The following table gives calculated density and effective hole mass for 9 crystals of four elements. The calculations used PBE as implemented in GPAW 26.7.0.

```
crystal      structure  density (g/cm³)  hole mass (mₑ)
Li3PSe3S            Cm             2.95             1.1
Li2ZnSnS4          I-4             3.09             0.6
Na2LaLuS4         C2/m             4.23             0.7
Cs2SnPbI6       P4/mmm             4.38             0.1
Cs4Sn3PbI12         Pm             4.57             2.8
MgZnCdTe3         P3m1             4.88             0.3
K4AgAuBi2         C2/m             4.98             1.2
Ti2Ge3SnO9      P4/mmm             5.22             1.4
CaTi2PbO6         P4mm             5.45             0.5
```

Knowing the effective hole mass of one of these crystals gives little indication of its density. Of all entries, the largest effective hole mass belongs to Cs4Sn3PbI12 (2.8 mₑ) and the smallest effective hole mass to Cs2SnPbI6 (0.1 mₑ). Calculations with PBE typically overestimate volumes somewhat, which leads to densities slightly below measured ones.